### Isotopically pure lattice thermal conductivity at 300 K and mean nearest-neighbour distance of crystals of space group Pmm2

Listed here are 7 crystals of space group Pmm2, each with its isotopically pure lattice thermal conductivity at 300 K and mean nearest-neighbour distance as calculated in UPET 0.3.1 at the PET-OMAD-S+D3(BJ) level.

| crystal | lattice thermal conductivity at 300 K, single isotopes (W/(m K)) | mean nearest-neighbour distance (Å) |
|---|---|---|
| Al3InSb4 | 12.2 | 2.6515 |
| MgZn5Te6 | 10.2 | 2.6097 |
| Al3InAs4 | 16.0 | 2.4528 |
| MgZn5Se6 | 11.0 | 2.4238 |
| Al3InP4 | 23.4 | 2.3662 |
| MgZn5S6 | 19.8 | 2.3079 |
| Al3InN4 | 79.5 | 1.9139 |

Crystals with a higher isotopically pure lattice thermal conductivity at 300 K mostly have a smaller mean nearest-neighbour distance, although the trend is not strict. The tendency does not hold for Al3InSb4 and MgZn5Te6. Although the isotopically pure lattice thermal conductivity at 300 K of Al3InSb4 is higher (12.2 W/(m K) against 10.2 W/(m K)), its mean nearest-neighbour distance is larger than that of MgZn5Te6 (2.6515 Å against 2.6097 Å).